**Crystals of three elements: band gap and effective electron mass**

The following table collects the calculated band gap and effective electron mass of 6 crystals of three elements. The calculations were carried out in FLEUR at the LDA level. All calculations use structures relaxed beforehand with PBE.

```
crystal          structure  band gap (eV)  electron mass (mₑ)
PbZrO3    cubic perovskite          2.213                 0.3
GeSiC2               P-4m2          1.452                 0.3
Si5SnC6               P31m          2.367                 0.4
Al3SbAs2              P3m1          0.423                 0.1
ZnHg2Te3                C2          0.527                 0.2
AlIn2N3              P-3m1          0.939                 0.1
```

Crystals with a larger band gap tend to have a larger effective electron mass as well. Of AlIn2N3 and ZnHg2Te3, it is AlIn2N3 that has the larger band gap (0.939 eV, against 0.527 eV for ZnHg2Te3). Its effective electron mass, however, is smaller: 0.1 mₑ against 0.2 mₑ. The largest band gap in the table belongs to Si5SnC6, with 2.367 eV, and the smallest to Al3SbAs2, with 0.423 eV.